# Transverse speed of sound, mean nearest-neighbour distance, longitudinal speed of sound and Young's modulus for a set of crystals that contain selenium

The values of transverse speed of sound, mean nearest-neighbour distance, longitudinal speed of sound and Young's modulus in this table are calculated, not measured. They come from PET-OMAD-S+D3(BJ) runs in UPET for 19 crystals that contain selenium.

```
crystal             transverse speed of sound (km/s)  mean nearest-neighbour distance (Å)  longitudinal speed of sound (km/s)  Young's modulus (GPa)
ZrHfSi2Se2 (Imma)                              3.296                               2.6346                               5.536                    208
ZrHf3Si4Se4 (I4mm)                             3.163                               2.6341                               5.323                    210
LiGaSeS (P2/m)                                 2.591                               2.5137                               4.703                     80
LiGaSeS (P2/c)                                 2.549                               2.4785                               4.654                     78
Zn6Se5S (Cm)                                   2.317                               2.3733                               4.496                     76
ZnSe (P6_222)                                  2.401                               2.4453                               4.489                     92
ZnCu2SnSe2S2 (P1)                              2.142                               2.2990                               4.487                     68
Sr4Se3S (Pm-3m)                                2.554                               3.0312                               4.413                     75
Mg5Te2Se2S (Imm2)                              1.782                               2.5609                               4.163                     31
Cd4SeS3 (P-43m)                                1.674                               2.5156                               3.968                     41
Cd2SeS (P-4m2)                                 1.601                               2.5310                               3.817                     39
ZnCd2Se3 (Imm2)                                1.753                               2.4802                               3.785                     48
ZnCd3Se4 (Pc)                                  1.666                               2.5101                               3.704                     44
Si3GeSe4S4 (P1)                                2.198                               2.1907                               3.681                     44
SiGeSe2S2 (P1)                                 2.113                               2.1977                               3.539                     44
ZnIn2Se4 (Aem2)                                1.925                               2.4967                               3.455                     55
SbAsTe2Se (P2_1/m)                             1.796                               2.8225                               3.453                     57
SiGe3Se4S4 (P1)                                2.052                               2.2334                               3.434                     44
ZnIn2Se4 (Ama2)                                1.863                               2.4974                               3.406                     51
```

Where the longitudinal speed of sound is higher, the transverse speed of sound is mostly higher too. Cd2SeS has a higher longitudinal speed of sound than SiGe3Se4S4, at 3.817 km/s against 3.434 km/s. Yet its transverse speed of sound is lower, at 1.601 km/s against 2.052 km/s. The longitudinal speed of sound ranges from 3.406 km/s for ZnIn2Se4 (Ama2) to 5.536 km/s for ZrHfSi2Se2. The mean longitudinal speed of sound is 3.551 km/s for the 3 crystals that contain germanium. It is 4.241 km/s for the remaining ones.